**Point defects in crystals that contain gallium: maximum gap near the Fermi level and change in volume per atom**

The table lists the maximum gap near the Fermi level and change in volume per atom of 17 point defects in crystals that contain gallium, as calculated with PBEsol in VASP 6.6.1.

| crystal | crystal structure | defect | max. gap near the Fermi level (eV) | change in volume (%) |
|---|---|---|---|---|
| AlGa2In2P5 | R3m | Mg-doped, cell of 30 atoms | 0.808 | -0.62 |
| GaAlN2 | Cm | 12.5% Si | 2.859 | -0.11 |
| Ga2AsP | Cm | 25% Se, −0.75% biaxial strain in the (11-20) plane | 0.524 | 1.30 |
| AlGa5N6 | R3 | P-doped, cell of 48 atoms | 1.939 | 2.63 |
| Al5GaP6 | Pm | Se-doped, cell of 24 atoms | 1.236 | 0.47 |
| Li3Al2GaO6 | C2/m | Pb-doped, cell of 36 atoms | 2.218 | 7.22 |
| YAl2GaN4 | P-42m | Pb-doped, cell of 32 atoms | 0.843 | 3.78 |
| Sc2AlGa3N6 | P3m1 | 16.7% Ca | 1.436 | 1.69 |
| ScGaN2 | P-4m2 | 12.5% O | 1.702 | 1.13 |
| Ga4GeO8 | C2/m | 12.5% Pb | 1.206 | 6.28 |
| AlGaO3 | R32 | 12.5% Co | 1.661 | -0.92 |
| ScAlGaN3 | I4mm | Zn-doped, cell of 30 atoms | 0.743 | 0.36 |
| GaP | I-4m2 | 25% Sn, +2.4% biaxial strain in the (001) plane | 0.960 | 5.12 |
| GaHO2 | Pmn2_1 | Mg-doped, cell of 32 atoms | 3.492 | 1.20 |
| Al4Ga2Sb3As3 | Cm | 11.1% Se | 0.459 | -0.80 |
| AlGa2In3N6 | Cm | 8.33% C | 0.393 | 0.77 |
| Al3Ga5N8 | P3m1 | 11.1% Mn | 1.109 | 0.40 |

- Mg-doped GaHO2 has the largest maximum gap near the Fermi level of the table, 3.492 eV, and AlGa2In3N6 with 8.33% C the smallest, 0.393 eV.
- No clear relation between the change in volume per atom and the maximum gap near the Fermi level is seen in this table.
- For the 4 crystals that contain oxygen, the maximum gap near the Fermi level averages 2.144 eV. The remaining crystals average 1.155 eV.